# Table of sheets that contain selenium with minimum direct gap, effective electron mass and effective hole mass

The numbers below are calculated, not measured: minimum direct gap, effective electron mass and effective hole mass for 6 sheets that contain selenium, obtained with PBE+D3 in CP2K. The crystal structures were relaxed beforehand with PBE+D3(BJ), not with the method used for these values.

```json
[
  {"crystal": "Bi2Sb2Te2Se3S", "form": "2 layers", "minimum direct gap (eV)": 0.6, "electron mass (mₑ)": 0.110, "hole mass (mₑ)": 0.82},
  {"crystal": "In2SeS", "form": "4 layers", "minimum direct gap (eV)": 0.7, "electron mass (mₑ)": 0.174, "hole mass (mₑ)": 2.47},
  {"crystal": "In6Se5S", "form": "2 layers", "minimum direct gap (eV)": 1.1, "electron mass (mₑ)": 0.163, "hole mass (mₑ)": 2.21},
  {"crystal": "GaIn3Se4", "form": "2 layers", "minimum direct gap (eV)": 1.1, "electron mass (mₑ)": 0.151, "hole mass (mₑ)": 2.10},
  {"crystal": "Ga3InSe4", "form": "2 layers", "minimum direct gap (eV)": 1.3, "electron mass (mₑ)": 0.141, "hole mass (mₑ)": 1.84},
  {"crystal": "GaSe", "form": "single layer", "minimum direct gap (eV)": 2.1, "electron mass (mₑ)": 0.156, "hole mass (mₑ)": 2.99}
]
```

As a rough rule, crystals with a larger effective hole mass here also tend to have a larger effective electron mass, though not in every case. For GaSe and In2SeS, the effective hole mass is 2.99 mₑ and 2.47 mₑ, and the effective electron mass is 0.156 mₑ and 0.174 mₑ. Here the crystal with the larger effective hole mass has the smaller effective electron mass, against the tendency. Of all the entries, Bi2Sb2Te2Se3S has the smallest effective electron mass (0.110 mₑ), while In2SeS has the largest (0.174 mₑ).